Results for crystals that contain indium: formation energy and mean nearest-neighbour distance

The table lists formation energy and mean nearest-neighbour distance for 8 crystals that contain indium, calculated with revPBE in the unnamed code. Mean atomic mass is given for reference and is fixed by the formula of each crystal.

```
crystal    structure  formation energy (eV/atom)  mean nearest-neighbour distance (Å)  mean atomic mass (u)
In2PN          P-4m2                        0.14                                 2.34                 68.66
InSn       NiAs type                        0.11                                 3.16                116.76
InSn       CsCl type                        0.06                                 3.34                116.76
InSn            Cmme                        0.04                                 3.29                116.76
In2SbP         P-4m2                       -0.15                                 2.71                 95.59
In2AsP         P-4m2                       -0.25                                 2.64                 83.88
InTe       rock salt                       -0.30                                 3.17                121.21
MgIn2SnO6      P-6m2                       -1.48                                 2.07                 46.86
```

Within this set, mean nearest-neighbour distance does not follow formation energy in any clear way. Of all entries, In2PN shows the highest formation energy (0.14 eV/atom) and MgIn2SnO6 the lowest (-1.48 eV/atom).